The table lists maximum shift of a host atom, outward shift of the neighbours and defect formation energy for 14 point defects in crystals that contain tin, calculated at the PET-OMAD-S level with UPET 0.3.1.

```
crystal     crystal structure                                                      defect  max. shift of a host atom (Å)  mean outward shift of neighbours (Å)  defect formation energy (eV)
Si4GeSn                   P-1                         Si-on-Ge antisite, cell of 36 atoms                          0.041                                −0.038                         0.033
Mg2GeSnO6                  R3                         Sn-on-Ge antisite, cell of 40 atoms                          0.163                                 0.124                         0.457
SiGe2Sn3                 P3m1        Ge vacancy (next to 1 Ge and 3 Si), cell of 23 atoms                          2.002                                −0.561                         1.329
Ge7Sn                   I-42m           Sn-on-Ge antisite (site 2 of 3), cell of 32 atoms                          0.131                                 0.123                         0.219
Ta6GeSn                  Pm-3                                Ta vacancy, cell of 31 atoms                          0.184                                 0.008                         2.128
Si5GeSn2                  R3m                         Sn-on-Ge antisite, cell of 32 atoms                          0.120                                 0.115                         0.263
SiGe7Sn4                 P3m1           Ge-on-Sn antisite (site 1 of 4), cell of 36 atoms                          0.181                                −0.137                        −0.085
Ti2ZnSn                  Pmmm                                Ti vacancy, cell of 31 atoms                          0.104                                −0.034                         1.492
Li2Ag4GeSn               R-3m                         Ge-on-Li antisite, cell of 32 atoms                          0.328                                 0.038                         1.713
GeSn2C                    R3m                         Sn-on-Ge antisite, cell of 28 atoms                          0.127                                 0.126                         0.596
TiSnPb2O6                P4mm                         Sn-on-Ti antisite, cell of 40 atoms                          0.148                                 0.095                         4.900
SnPbSeS                   R3m                          S-on-Sn antisite, cell of 28 atoms                          0.728                                 0.226                         1.712
Si4Ge2SnC3               P3m1  Si-on-C antisite (next to 3 Si and 1 Sn), cell of 30 atoms                          0.307                                 0.274                        −0.939
Si3GeSn2                   Cm           Sn-on-Si antisite (site 4 of 6), cell of 24 atoms                          0.194                                 0.157                         0.040
```

The outward shift of the neighbours ranges from −0.561 Å for the Ge vacancy in SiGe2Sn3 to 0.274 Å for the Si-on-C antisite in Si4Ge2SnC3. Sorting by maximum shift of a host atom does not bring the outward shifts of the neighbours into any clear order.